Computed volume per atom and elastic constant C12 in crystals of three elements

Here are the volume per atom and elastic constant C12 I got for 15 crystals of three elements. All values were calculated in the unnamed plane-wave code with PBEsol.

| crystal | volume per atom (Å³) | C12 (GPa) |
|---|---|---|
| TiAl2W (P4/mmm) | 15.4 | 51.0 |
| SrMgO2 (P4/mmm) | 13.8 | 71.6 |
| ThCo2H2 (P6/mmm) | 10.8 | 170.6 |
| TiMo2N (P4/nmm) | 12.5 | 126.2 |
| TaRh6Mo (P-6m2) | 14.0 | 187.9 |
| Ga5AsP4 (I-4) | 20.6 | 47.4 |
| CuAgI2 (P3m1) | 29.5 | 31.8 |
| Ga2In5P7 (R3m) | 23.9 | 45.1 |
| NbVC2 (P4/mmm) | 10.0 | 226.2 |
| AlGaO3 (R3) | 9.5 | 149.5 |
| TiNb2Mo3 (P4/mmm) | 16.0 | 154.9 |
| MoGeC2 (R3m) | 12.3 | 138.3 |
| Zr3CN2 (I4/mmm) | 12.1 | 188.1 |
| WMoC (I-4m2) | 12.1 | 112.3 |
| NbGaO4 (I-4m2) | 12.2 | 136.1 |

Of all the crystals in the table, NbVC2 came out with the highest elastic constant C12, 226.2 GPa, while CuAgI2 came out with the lowest elastic constant C12, 31.8 GPa. The volume per atom and the elastic constant C12 tended to move in opposite directions: where the volume per atom was larger, the elastic constant C12 was mostly lower. TaRh6Mo and WMoC did not fit this. The volume per atom of TaRh6Mo was larger (14.0 Å³ against 12.1 Å³), but its elastic constant C12 was higher, 187.9 GPa against 112.3 GPa. I split the table into the 3 crystals that contain niobium and the remainder. The mean elastic constant C12 was 172.4 GPa for the first group and 110.0 GPa for the second. With almost equal volume per atom, 13.8 Å³ for SrMgO2 and 14.0 Å³ for TaRh6Mo, the two still differed clearly in elastic constant C12, 71.6 GPa against 187.9 GPa.